Below you find the effective hole mass, effective electron mass and band gap of 15 crystals of four elements. None of these values were measured. They were calculated with PBEsol in CP2K. The structures used here were not relaxed with the same method. They were relaxed beforehand with LDA. One column is different from the others. The mean atomic mass comes from the formula, not from the calculations.

| crystal | structure | mean atomic mass (u) | hole mass (mₑ) | electron mass (mₑ) | band gap (eV) |
|---|---|---|---|---|---|
| AlGaInAs3 | Cm | 72.72 | 0.105 | 0.05 | 0.626 |
| Ga2Cu2Se3S | C2 | 66.94 | 0.134 | 0.05 | 0.305 |
| Al2Cu2Se3S | C2 | 56.25 | 0.361 | 0.14 | 1.117 |
| ScVPb2O6 | Amm2 | 60.63 | 0.458 | 1.41 | 1.706 |
| KTlH4N2 | Pm | 34.44 | 0.529 | 0.48 | 0.724 |
| VInPb2O6 | Amm2 | 67.62 | 0.529 | 1.22 | 1.993 |
| Al4InBN6 | P3m1 | 26.47 | 0.740 | 0.53 | 1.459 |
| Al4GaInN6 | P3m1 | 31.38 | 0.756 | 0.36 | 1.595 |
| Ba2TiSnO6 | P4/mmm | 53.72 | 1.019 | 0.38 | 2.503 |
| Sc2AlGaO6 | P-6m2 | 28.26 | 1.097 | 0.58 | 3.298 |
| Ba2HfTiO6 | P4/mmm | 59.70 | 1.105 | 0.58 | 2.318 |
| ZrSiGe2O6 | P4/mmm | 36.06 | 1.428 | 0.21 | 1.127 |
| ZrTiGe2O6 | P4/mmm | 38.03 | 1.506 | 0.25 | 1.137 |
| ScZnInO4 | R3m | 41.31 | 1.814 | 0.26 | 1.798 |
| BaSr2Zn3O6 | C2 | 50.39 | 2.243 | 0.35 | 2.278 |

The band gap is largest for Sc2AlGaO6. Its value is 3.298 eV. The band gap is smallest for Ga2Cu2Se3S. Its value is 0.305 eV. The effective electron mass and the band gap tend to move together. Where the effective electron mass is larger, the band gap is usually larger too. A few crystals may not follow this.

The trend has exceptions, and ScVPb2O6 and Ba2TiSnO6 are one example. ScVPb2O6 has a larger effective electron mass than Ba2TiSnO6 (1.41 mₑ versus 0.38 mₑ). Still, the band gap of ScVPb2O6 is smaller (1.706 eV versus 2.503 eV). KTlH4N2 and ScZnInO4 give a further exception. Look first at the effective electron mass. KTlH4N2 has 0.48 mₑ, and ScZnInO4 has 0.26 mₑ. Now look at the band gap. KTlH4N2 has 0.724 eV, and ScZnInO4 has 1.798 eV. So the band gap of KTlH4N2 is smaller, even though its effective electron mass is larger. The table contains 9 crystals that contain oxygen. For these, the mean band gap comes to 2.018 eV. For all others it comes to 0.971 eV.